Each of the 8 films with (001) faces below appears with its mean nearest-neighbour distance and work function, computed with r2SCAN+rVV10 in the unnamed plane-wave code.

<table>
<tr><th>crystal</th><th>crystal structure</th><th>film</th><th>mean nearest-neighbour distance (Å)</th><th>work function (eV)</th></tr>
<tr><td>SbO2(001)</td><td>C2/c</td><td>3.9 Å</td><td>1.920</td><td>6.2</td></tr>
<tr><td>YP5(001)</td><td>P2_1/m</td><td>10.3 Å</td><td>2.283</td><td>4.0</td></tr>
<tr><td>NiPdSiGe(001)</td><td>P2_1/m</td><td>18.0 Å</td><td>2.344</td><td>4.7</td></tr>
<tr><td>Cu(001)</td><td>fcc</td><td>19.6 Å</td><td>2.504</td><td>4.6</td></tr>
<tr><td>Hf2Cd(001)</td><td>I4/mmm</td><td>20.6 Å</td><td>3.049</td><td>4.3</td></tr>
<tr><td>Th2SbAs(001)</td><td>–</td><td>13 Å, As at the surface</td><td>3.052</td><td>3.1</td></tr>
<tr><td>Th2SnSb(001)</td><td>–</td><td>13 Å, Sn at the surface</td><td>3.139</td><td>3.9</td></tr>
<tr><td>Th2BiSb(001)</td><td>–</td><td>13 Å, Bi at the surface</td><td>3.167</td><td>3.8</td></tr>
</table>

Crystals with a larger mean nearest-neighbour distance mostly have a smaller work function. One case against the tendency: Cu(001), with a larger mean nearest-neighbour distance than YP5(001) (2.504 Å against 2.283 Å), has a work function of 4.6 eV, which is larger than the 4.0 eV of YP5(001). Taking only the 3 crystals that contain thorium, the mean work function comes to 3.6 eV. The remaining crystals give 4.8 eV. Of all entries, SbO2(001) has the largest work function (6.2 eV) and Th2SbAs(001) the smallest (3.1 eV).